### Calculated density of states near the Fermi level and maximum atomic spin moment of films that contain nickel

The table below lists the density of states near the Fermi level and maximum atomic spin moment of 8 films that contain nickel, all calculated with WC in FLEUR MaX-R8.1. The structures themselves were not relaxed in these calculations. That step had been done earlier with PBE.

| crystal | crystal structure | film | DOS within 0.2 eV of the Fermi level (states/eV per atom) | max. spin moment of an atom (μB) |
|---|---|---|---|---|
| Al2FeNi3(110) | – | 12 Å, Fe at the surface | 0.7 | 3.0 |
| FeNi3(111) | Cu3Au type | 8.2 Å | 0.9 | 2.9 |
| MnFeNi2(110) | P4/mmm | 7.4 Å | 0.9 | 3.9 |
| MnFeNi(110) | – | 8 Å, Fe at the surface | 1.2 | 3.6 |
| Ni2CuIr(110) | Pmmm | 8.5 Å | 1.5 | 0.4 |
| Ni2Pd7(110) | – | 12 Å, Ni at the surface | 1.8 | 1.0 |
| Ti4Ta2Ni3(111) | – | 10 Å, Ta at the surface | 1.8 | 0.2 |
| Ni3Pt(111) | Cu3Au type | 6.3 Å | 1.9 | 0.8 |

Of all the crystals here, MnFeNi2(110) has the largest maximum atomic spin moment (3.9 μB) and Ti4Ta2Ni3(111) the smallest (0.2 μB). Look down the table and a trend appears: crystals whose maximum atomic spin moment is larger usually have a density of states near the Fermi level that is lower. Compare MnFeNi2(110) with Al2FeNi3(110). MnFeNi2(110) has a larger maximum atomic spin moment, 3.9 μB against 3.0 μB, and still its density of states near the Fermi level, at 0.9 states/eV per atom, is higher than that of Al2FeNi3(110), at 0.7 states/eV per atom. Among the 4 crystals that contain iron, the mean maximum atomic spin moment is 3.4 μB. The remaining crystals average 0.6 μB.